Minimum direct gaps of crystals that contain selenium

Below are 15 crystals that contain selenium with their minimum direct gaps, calculated with HSE06@PBE using GPAW 26.7.0. All structures had been relaxed with rev-vdW-DF2 before these calculations. The mean atomic mass is set by the formula alone, not by the calculations.

```
crystal,minimum direct gap (eV),mean atomic mass (u)
W2SeS3 (P3m1),1.958,90.47
Zn2GeSe3 (P3m1),1.949,73.38
WMo3Se8 (P-6m2),1.941,91.95
WMo3Te2Se6 (P3m1),1.604,100.06
ZrHfPtSe6 (R3),1.592,104.29
Mo2TeSeS2 (P3m1),1.493,77.10
MoTeSe (C2/m),1.369,100.84
W2Mo2Te7Se (Pm),1.298,127.65
Ga4TeSe2S (Cm),1.288,74.56
Ge5Sn3TeSe7 (Pm),1.064,87.48
GaIn3Se4 (P3m1),0.922,91.26
GaInTeSe (Cm),0.907,97.78
Pb4Te2SeS (Pm),0.710,149.38
PbSe (rock salt),0.697,143.09
Ge3SnSe2S2 (Imm2),0.687,69.83
```

Sorting by minimum direct gap leaves the mean atomic mass scattered without a visible pattern. The mean minimum direct gap is 1.700 eV among the 4 crystals that contain tungsten and 1.153 eV among the others.